Distance to the site's neighbours and change in volume per atom for point defects in crystals that contain nitrogen, as calculated

Here we collect 12 point defects in crystals that contain nitrogen together with their distance to the site's neighbours and change in volume per atom. Every value was calculated with CHGNet 0.3.0, using the chgnet package.

| crystal | crystal structure | defect | mean distance to neighbours (Å) | change in volume (%) |
|---|---|---|---|---|
| GaAl3N4 | P-43m | 12.5% C | 1.944 | 2.8 |
| InAlN2 | P3m1 | 16.7% Cd | 2.236 | 0.2 |
| Sc3InN4 | P4/mmm | Cd-doped, cell of 32 atoms | 2.355 | 0.3 |
| Al5GaN6 | Cm | 20% Sn | 2.110 | 8.6 |
| InN | wurtzite | 5.56% Cd | 2.264 | 0.2 |
| Fe3N | P6_322 | 25% C | 1.907 | 0.2 |
| Si3Ge3N8 | Pm | 12.5% C | 1.814 | 1.6 |
| GaInN2 | Pmn2_1 | 12.5% S | 2.444 | 8.6 |
| TiPN3 | Amm2 | V-doped, cell of 30 atoms | 1.936 | -0.9 |
| YN | rock salt | O-doped, cell of 32 atoms | 2.496 | 0.0 |
| Al3GaP2N2 | Pm | Sb-doped, cell of 32 atoms | 2.598 | 2.0 |
| WN | WC type | 25% Sb | 2.384 | 7.3 |

The distance to the site's neighbours and the change in volume per atom do not appear to be related in any clear way here. Splitting the table in two, we find a mean change in volume per atom of 5.5 % for the 4 crystals that contain gallium and of 1.1 % for the rest. Although Cd-doped Sc3InN4 and WN with 25% Sb are nearly equal in distance to the site's neighbours, at 2.355 Å and 2.384 Å, they differ clearly in change in volume per atom, at 0.3 % and 7.3 %.